# Calculated density of states near the Fermi level and defect formation energy for point defects in crystals that contain carbon

This record gives calculated density of states near the Fermi level and defect formation energy for 9 point defects in crystals that contain carbon. The calculations were run in Quantum ESPRESSO 7.5 with PBEsol.

```
crystal   crystal structure                                      defect  DOS within 0.4 eV of the Fermi level (states/eV per atom)  defect formation energy (eV)
VMnC2                 P-6m2                 V vacancy, cell of 35 atoms                                                       0.41                         4.649
Ti4CN3                 Cmmm            O interstitial, cell of 33 atoms                                                       0.33                         2.094
Ti3WC4                 R-3m  C vacancy (next to 6 Ti), cell of 31 atoms                                                       0.32                         0.922
Ti2CN                P4/mmm                 C vacancy, cell of 31 atoms                                                       0.32                         0.770
Si2GeC                  R3m          Si-on-C antisite, cell of 28 atoms                                                       0.26                        -0.252
ZrHfCN                 R-3m         Hf-on-Zr antisite, cell of 32 atoms                                                       0.23                        -0.105
HfNbCN                P-6m2            N interstitial, cell of 33 atoms                                                       0.21                         2.858
WSi4C5                  R3m            W interstitial, cell of 41 atoms                                                       0.17                         4.348
Zr2Al4C5               R-3m         Al-on-Zr antisite, cell of 44 atoms                                                       0.16                         3.641
```

No clear relation between the defect formation energy and the density of states near the Fermi level was found in this table. The density of states near the Fermi level ranged from 0.16 states/eV per atom for the Al-on-Zr antisite in Zr2Al4C5 to 0.41 states/eV per atom for the V vacancy in VMnC2. Averaged over the 3 crystals that contain titanium, the density of states near the Fermi level was 0.32 states/eV per atom. For the rest it was 0.24 states/eV per atom.